Here we compare 10 crystals of space group I-4m2. We calculate their volume per atom, elastic constant C44 and formation energy with PET-OMAD-S, using UPET 0.3.1. The formula gives the mean atomic mass directly, independent of the calculations.

```
crystal     volume per atom (Å³)  C44 (GPa)  mean atomic mass (u)  formation energy (eV/atom)
Hf4CN                      15.81      83.84                   123                     -1.0346
TiMoN                      11.67      89.35                    53                     -0.9754
HfMoN                      13.16      94.08                    96                     -0.9066
Zn4CdS5                    20.23      39.93                    53                     -0.7810
Al2GaAsN2                  14.11      82.30                    38                     -0.5857
MgCd2Te3                   33.94      16.56                   105                     -0.5260
TiWC                       12.57      80.30                    81                     -0.4120
In2AgAsSe2                 27.65      24.22                    95                     -0.3030
Si9Sn                      21.26      49.99                    37                      0.0527
Ge2Pb3C                    26.78      22.54                   130                      0.7902
```

- On the whole, the crystals with the higher elastic constant C44 have the smaller volume per atom.
- The tendency fails for Hf4CN against TiWC: the elastic constant C44 of Hf4CN is higher (83.84 GPa versus 80.30 GPa), and still its volume per atom is larger (15.81 Å³ versus 12.57 Å³).
- We find the highest elastic constant C44 for HfMoN, at 94.08 GPa, and the lowest elastic constant C44 for MgCd2Te3, at 16.56 GPa.